**Calculated surface energy and work function across films with (11-20) faces that contain tin**

The table lists the surface energy and work function of 20 films with (11-20) faces that contain tin, which we calculate with PBEsol in GPAW.

| crystal | crystal structure | film | surface energy (J/m²) | work function (eV) |
|---|---|---|---|---|
| CdSnP2(11-20) | R3m | 6.2 Å | 0.624 | 5.1 |
| MgSnAs2(11-20) | R3m | 6.4 Å | 0.590 | 5.0 |
| PtSn(11-20) | NiAs type | 8.2 Å | 1.260 | 4.6 |
| AgPd2Sn2(11-20) | P3m1 | 8.9 Å | 0.979 | 4.6 |
| GeSnSb2(11-20) | R3m | 7.3 Å | 0.344 | 4.6 |
| AgAu2Sn(11-20) | P-6m2 | 6.3 Å | 0.756 | 4.6 |
| ZnSnN2(11-20) | P-6m2 | 3.6 Å | 1.081 | 4.5 |
| InNiAuSn(11-20) | P3m1 | 6.2 Å | 1.057 | 4.5 |
| Hf2CoAuSn2(11-20) | R3m | 6.6 Å | 1.898 | 4.5 |
| Nb2CoCuSn2(11-20) | P3m1 | 8.7 Å | 1.675 | 4.5 |
| Cu2SnBi(11-20) | P-6m2 | 6.4 Å | 0.826 | 4.4 |
| InPdSn2(11-20) | P-3m1 | 4.5 Å | 0.743 | 4.4 |
| AlAu2Sn(11-20) | P-6m2 | 8.2 Å | 0.899 | 4.4 |
| CuAgAuSn(11-20) | P3m1 | 4.2 Å | 0.853 | 4.4 |
| In3Au2Sn(11-20) | R3m | 9.3 Å | 0.667 | 4.4 |
| Ti2Sn(11-20) | P6_3/mmc | 7.0 Å | 1.602 | 4.3 |
| AuPdSn2(11-20) | P-3m1 | 6.2 Å | 0.965 | 4.3 |
| LiSn2As2(11-20) | R-3m | 4.0 Å | 0.603 | 4.1 |
| InAgSn(11-20) | P3m1 | 6.7 Å | 0.492 | 4.1 |
| Zr2SnC(11-20) | P6_3/mmc | 8.4 Å | 2.126 | 3.5 |

The surface energy ranges from 0.344 J/m² for GeSnSb2(11-20) to 2.126 J/m² for Zr2SnC(11-20). In this table, the surface energy and the work function show no clear relation.